Using the unnamed code and HSE06, I worked out the gap between filled and empty levels and maximum atomic spin moment of 10 titanium vacancies. The results are gathered in the table. Before these calculations, I had relaxed the crystal structures with PBEsol.

\begin{tabular}{lrrrr}
\hline
crystal & crystal structure & defect & gap between filled and empty levels (eV) & max. spin moment of an atom (μB) \\
\hline
Ti2Pt2SiGe & P-4m2 & Ti vacancy (site 1 of 2), −0.75\% biaxial strain in the (001) plane, cell of 47 atoms & 0.000 & 0.1 \\
SrTiO3 & P6\_3/mmc & Ti vacancy (site 1 of 2), cell of 29 atoms & 0.000 & 0.5 \\
BaSrTi2O6 & Pmm2 & Ti vacancy, cell of 29 atoms & 0.000 & 0.7 \\
BaTiO3 & P4mm & Ti vacancy, cell of 39 atoms & 0.000 & 0.6 \\
KLaTi2O6 & Amm2 & Ti vacancy, cell of 39 atoms & 0.000 & 0.9 \\
Ba2ZrTiO6 & Pmm2 & Ti vacancy, cell of 39 atoms & 0.183 & 0.8 \\
HfTiO4 & P2\_1 & Ti vacancy, cell of 23 atoms & 0.493 & 0.9 \\
HfTiPb2O6 & P4mm & Ti vacancy, cell of 39 atoms & 1.099 & 0.6 \\
ZrTiO4 & P2/c & Ti vacancy, cell of 35 atoms & 1.115 & 0.8 \\
ZrHfTi2O8 & C222 & Ti vacancy, cell of 35 atoms & 2.609 & 0.6 \\
\hline
\end{tabular}

Here the maximum atomic spin moment and the gap between filled and empty levels appear to go their own ways. Splitting the table in two, I get a mean gap between filled and empty levels of 1.400 eV for the 3 crystals that contain hafnium and of 0.185 eV for the rest.